The Young's modulus and minimum optical phonon frequency of crystals of space group C2/m

The 13 crystals of space group C2/m in the table below are compared by their Young's modulus and minimum optical phonon frequency. Every entry is a calculated value, obtained with PET-OMAD-S as implemented in UPET.

```
crystal      Young's modulus (GPa)  min. optical phonon at Γ (cm⁻¹)
Hf2Ta5N7                     327.8                           -127.4
ZrTa3C4                      396.2                            103.9
Tl2SnPbTe4                    28.8                             36.2
ZrHfAu4                      107.3                             75.7
Cd3SnTe2Se2                   62.3                             38.2
HgSn2Pb3Te6                   48.1                             19.9
Sc5In2N7                     302.3                            113.3
YSc2Ga3N6                    277.0                           -170.5
Ta2Nb3WC6                    350.1                            -63.5
Cu2AuSn3                      81.0                             35.8
MgAl4                         84.5                            140.9
NbWSi4                       330.3                            166.7
CoHgPd2O4                    117.7                             28.4
```

The minimum optical phonon frequency does not appear to follow the Young's modulus in any recognisable way here. The highest minimum optical phonon frequency in the table belongs to NbWSi4 (166.7 cm⁻¹), the lowest to YSc2Ga3N6 (-170.5 cm⁻¹). A close match in Young's modulus does not guarantee a close match in minimum optical phonon frequency. Hf2Ta5N7 and NbWSi4 lie at 327.8 GPa and 330.3 GPa in the one, yet at -127.4 cm⁻¹ and 166.7 cm⁻¹ in the other. Those 3 crystals that contain nitrogen average -61.5 cm⁻¹ in minimum optical phonon frequency, while the remaining ones average 58.2 cm⁻¹.

A negative entry among the phonon frequencies above should be read as an imaginary frequency. Such a frequency shows that the crystal is not stable in the arrangement considered here.